# Table of Young's modulus and minimum optical phonon frequency for crystals of space group C2/m

For 8 crystals of space group C2/m, the Young's modulus and minimum optical phonon frequency were calculated with PET-OMat-S using UPET 0.3.1, and the results are collected in the following table.

| crystal | Young's modulus (GPa) | min. optical phonon at Γ (cm⁻¹) |
|---|---|---|
| Li2VGaO4 | 164.60 | 164.9 |
| YSc7N8 | 341.56 | 135.9 |
| NiCu6 | 149.34 | 108.7 |
| NiIr7 | 453.83 | 86.5 |
| AlGaNi4Re2 | 172.51 | 78.1 |
| Hf5SnN6 | 237.05 | 75.5 |
| RbKLa2S4 | 53.63 | 65.4 |
| Y6ScAlN8 | 257.04 | -81.5 |

Knowing the Young's modulus of a crystal in this table does not allow a reliable guess at its minimum optical phonon frequency. In this set, Li2VGaO4 stands at the top in minimum optical phonon frequency, with 164.9 cm⁻¹, and Y6ScAlN8 at the bottom, with -81.5 cm⁻¹. Imaginary phonon frequencies are listed in the table as negative numbers. Where such a value appears, the structure is not stable in the form given.